### Listing of Fermi velocity, band gap, lattice parameter c and formation energy for crystals of space group R3m that contain fluorine

The table lists Fermi velocity, band gap, lattice parameter c and formation energy for 6 crystals of space group R3m that contain fluorine, calculated with PBE in VASP.

```
crystal  mean Fermi velocity (×10⁵ m/s)  band gap (eV)   c (Å)  formation energy (eV/atom)
Hg2PF                              4.83           0.00  18.738                      -0.386
Hg2AsF                             4.58           0.00  18.584                      -0.412
CdHgAsF                            3.96           0.00  18.480                      -0.550
LuAuPF                             3.29           0.00  14.181                      -1.599
Hg2NF                              2.66           0.00  19.178                       0.160
VNiF                               2.55           0.00  17.529                      -0.967
```

Ranked by lattice parameter c or by formation energy, the crystals line up identically.